Calculations with PBEsol in Quantum ESPRESSO 7.5 gave the defect formation energy and maximum gap near the Fermi level of the 18 oxygen vacancies listed here.

```
crystal    crystal structure                                               defect  defect formation energy (eV)  max. gap near the Fermi level (eV)
LiAuO                   Cmme                          O vacancy, cell of 23 atoms                           2.3                                1.40
SiO2                  rutile                          O vacancy, cell of 23 atoms                           2.3                                3.67
Zn5CdO6                   R3            O vacancy (site 2 of 4), cell of 23 atoms                           3.2                                0.87
SiGeO4                C222_1            O vacancy (site 1 of 2), cell of 23 atoms                           4.0                                4.47
ZrHfGe2O8                I-4            O vacancy (site 1 of 2), cell of 23 atoms                           4.0                                2.73
AlGa3GeO8                 Cm            O vacancy (site 4 of 8), cell of 25 atoms                           4.2                                2.50
MgZnO2                   R3m  O vacancy (next to 1 Mg and 3 Zn), cell of 27 atoms                           4.3                                2.09
SiGe3O8                 C2/m            O vacancy (site 3 of 3), cell of 35 atoms                           4.4                                2.34
Li4GeO4                 Cmcm            O vacancy (site 2 of 2), cell of 35 atoms                           4.6                                3.12
AlGaIn2O6                 R3            O vacancy (site 1 of 2), cell of 39 atoms                           4.6                                1.50
Li3CrO4               Pmn2_1            O vacancy (site 3 of 3), cell of 31 atoms                           4.7                                1.51
MgScGaO4                 R3m  O vacancy (next to 1 Ga and 3 Sc), cell of 27 atoms                           4.9                                2.27
Ba2ZnWO6               Fm-3m                          O vacancy, cell of 39 atoms                           5.3                                1.49
Hf3TiO8                I-42m            O vacancy (4-fold site), cell of 23 atoms                           5.8                                2.52
NaLiNb2O6                 R3            O vacancy (3-fold site), cell of 39 atoms                           5.9                                2.83
LiBO2                 P2_1/c            O vacancy (3-fold site), cell of 31 atoms                           6.1                                3.57
Mg2ZrO4                 Imma  O vacancy (next to 2 Mg and 2 Zr), cell of 27 atoms                           6.7                                2.13
Al2SiO5                  P-1           O vacancy (site 5 of 10), cell of 31 atoms                           6.9                                3.37
```

At 4.47 eV, the O vacancy in SiGeO4 showed the largest maximum gap near the Fermi level of the table. The O vacancy in Zn5CdO6 showed the smallest maximum gap near the Fermi level, at 0.87 eV. No clear relation between maximum gap near the Fermi level and defect formation energy was seen in this table. The O vacancy in MgZnO2 and the O vacancy in Mg2ZrO4 had nearly the same maximum gap near the Fermi level (2.09 eV and 2.13 eV), but their defect formation energy differed clearly (4.3 eV against 6.7 eV).

All defects were treated as neutral. Their energies referred to atoms exchanged with the pure elements.